# Crystals of space group P4/mmm: mean nearest-neighbour distance and Drude plasma energy

The table below holds 11 crystals of space group P4/mmm. Its columns give the mean nearest-neighbour distance and Drude plasma energy. The values come from calculations with PBEsol in VASP.

| crystal | mean nearest-neighbour distance (Å) | Drude plasma energy (eV) |
|---|---|---|
| CoWSi2Ge2 | 2.506 | 4.426 |
| ZrVGe2 | 2.599 | 3.118 |
| TaWGe4 | 2.712 | 4.059 |
| Ti2NbRu3 | 2.644 | 4.130 |
| Co2NiRu | 2.469 | 6.074 |
| AlRu2Mo3 | 2.695 | 5.986 |
| Al2CoAg | 2.540 | 5.883 |
| Al3Cu2Rh | 2.566 | 5.768 |
| In4NiCu | 2.664 | 7.440 |
| Nb2CuRu | 2.706 | 4.961 |
| WMoSi2Ge2 | 2.625 | 2.598 |

The mean nearest-neighbour distance is largest for TaWGe4 (2.712 Å). It is smallest for Co2NiRu (2.469 Å). In this table, knowing the mean nearest-neighbour distance of a crystal tells us little about its Drude plasma energy.